Calculated values of surface energy and electron affinity for 15 films that contain zinc are collected in the table. All calculations used PBEsol and were run in Quantum ESPRESSO.

```
crystal	crystal structure	film	surface energy (J/m²)	electron affinity (eV)
MgZnSe2(11-20)	P3m1	8.2 Å	0.390	3.662
Mg4ZnO5(110)	I4/mmm	4.2 Å	0.939	2.444
ZnCd3Se4(010)	Cm	6.3 Å	0.325	4.017
ZnCl2(100)	Pna2_1	9.6 Å	0.297	3.902
ZnCd4Te5(11-20)	R3m	9.1 Å	0.254	3.792
Zn3SeS2(11-20)	R3m	7.7 Å	0.425	3.595
Zn4TeS3(11-20)	P3m1	9.8 Å	0.307	3.614
Zn4CdSe5(11-20)	R3m	4.0 Å	0.309	3.541
Zn2SeS(010)	Pmc2_1	13.4 Å	0.398	3.950
MgZn2CdO4(010)	Cm	5.0 Å	1.033	4.208
Zn5Te2Se3(100)	Imm2	4.1 Å	0.300	3.202
ZnHgSe2(11-20)	P3m1	4.1 Å	0.188	3.817
MgZnHgTe3(100)	Imm2	8.9 Å	0.269	3.934
ZnTe(10-10)	P6_422	13.5 Å	0.343	4.158
Zn5TeSe3S(010)	Imm2	4.0 Å	0.329	3.357
```

Ranked by surface energy, the crystals show no orderly sequence in electron affinity. No crystal in the table exceeds MgZn2CdO4(010) in surface energy, at 1.033 J/m², and none falls below ZnHgSe2(11-20), at 0.188 J/m². Of the crystals listed, 4 contain magnesium. Their surface energy averages 0.658 J/m², that of the others 0.316 J/m².